### Formation energy, minimum optical phonon frequency and maximum zone-centre phonon frequency without LO shift of crystals of space group Cmmm

The values in this table were calculated, not taken from elsewhere: formation energy, minimum optical phonon frequency and maximum zone-centre phonon frequency without LO shift for 8 crystals of space group Cmmm, from PBEsol runs in the unnamed plane-wave code. The mean atomic mass did not need a calculation and simply followed from the chemical formula.

```
crystal  formation energy (eV/atom)  mean atomic mass (u)  min. optical phonon at Γ (cm⁻¹)  max. phonon at Γ, no LO shift (cm⁻¹)
V5Au                          -0.05                    75                              116                                 292.5
TaVSe5                        -0.15                    90                             -111                                 331.7
TaNbAl6                       -0.38                    54                              146                                 396.6
TaNb3S8                       -0.97                    60                               49                                 441.3
Zr3MoN4                       -1.54                    53                              -42                                 552.3
TaSbO4                        -2.07                    61                             -190                                 718.3
Zr3VC4                        -0.73                    47                              120                                 729.4
GeSnO4                        -1.70                    43                              116                                 773.8
```

The formation energy and the maximum zone-centre phonon frequency without LO shift tended to move in opposite directions: where the formation energy was higher, the maximum zone-centre phonon frequency without LO shift was mostly lower. One exception was Zr3VC4: its formation energy was higher than that of Zr3MoN4 (-0.73 eV/atom against -1.54 eV/atom), yet its maximum zone-centre phonon frequency without LO shift was higher (729.4 cm⁻¹ against 552.3 cm⁻¹). Of all the crystals in the table, GeSnO4 came out with the highest maximum zone-centre phonon frequency without LO shift, 773.8 cm⁻¹, while V5Au came out with the lowest maximum zone-centre phonon frequency without LO shift, 292.5 cm⁻¹.

We read each negative value in the phonon frequencies as an imaginary frequency. Its presence meant the structure was unstable in the form we had.